The following table gives calculated Poisson's ratio, bulk modulus and shear modulus for 10 crystals of space group I4/mmm. The calculations used r2SCAN as implemented in VASP 6.6.1.

```
crystal  Poisson's ratio  bulk modulus (GPa)  shear modulus (GPa)
K5Ca2P3           0.2341               24.95                   16
Ge                0.2455               65.98                   40
Cu5Ag3            0.3536              137.06                   44
Ti2N2O            0.3826              182.06                   46
Si                0.2591               89.22                   51
FeO               0.3363              188.03                   69
VAl3              0.1714              132.38                  111
CrSi2             0.1600              217.35                  191
MoSi2             0.1557              219.10                  196
WSi2              0.1581              234.07                  207
```

On the whole, the Poisson's ratio falls as the shear modulus rises, though the trend admits exceptions. Take Ti2N2O and K5Ca2P3. The shear modulus of Ti2N2O is higher, 46 GPa against 16 GPa, but its Poisson's ratio, 0.3826, is higher than that of K5Ca2P3, 0.2341. Likewise, FeO and Ge do not follow the pattern. With 69 GPa, FeO has the higher shear modulus of the two, compared with 40 GPa for Ge, yet the Poisson's ratio of FeO (0.3363) is higher than that of Ge (0.2455). Of the entries, 4 contain silicon. Their Poisson's ratio averages 0.1832, against 0.2873 for the others.